The minimum direct gap, mean nearest-neighbour distance and density shown in the table for 8 crystals that contain selenium are not measured but computed, using PBEsol+U as implemented in VASP. These calculations cannot tell us whether each of the crystals can be made, and some of them have so far existed only on paper.

| crystal | minimum direct gap (eV) | mean nearest-neighbour distance (Å) | density (g/cm³) |
|---|---|---|---|
| Mg4CdSe4S (Imm2) | 2.0 | 2.5433 | 3.584 |
| AlGaCu2Se4 (I-4) | 0.9 | 2.3999 | 5.224 |
| ZnCd2SeS2 (Imm2) | 1.2 | 2.3872 | 5.084 |
| BeCd3Se2S2 (P3m1) | 1.0 | 2.4155 | 4.988 |
| LaCu2BiSe2O2 (P4mm) | 0.3 | 2.4001 | 8.041 |
| Cu2ZnSnSe4 (I-4) | 0.2 | 2.4202 | 5.790 |
| Li2ZnSiSe2S2 (C2) | 2.3 | 2.2614 | 3.390 |
| ZnAu2SiSe2S2 (C2) | 0.9 | 2.2800 | 6.886 |

A general trend links the two properties, in that a higher density usually comes with a smaller minimum direct gap. A counterexample is provided by ZnCd2SeS2, whose density of 5.084 g/cm³ is higher than the 4.988 g/cm³ of BeCd3Se2S2, while its minimum direct gap (1.2 eV) is nevertheless larger than the 1.0 eV of BeCd3Se2S2. If we separate out the 5 crystals that contain sulfur, their mean minimum direct gap is 1.5 eV, while the others average 0.5 eV. Of all the crystals in the table, Li2ZnSiSe2S2 has the largest minimum direct gap, at 2.3 eV, whereas Cu2ZnSnSe4 has the smallest minimum direct gap, at 0.2 eV.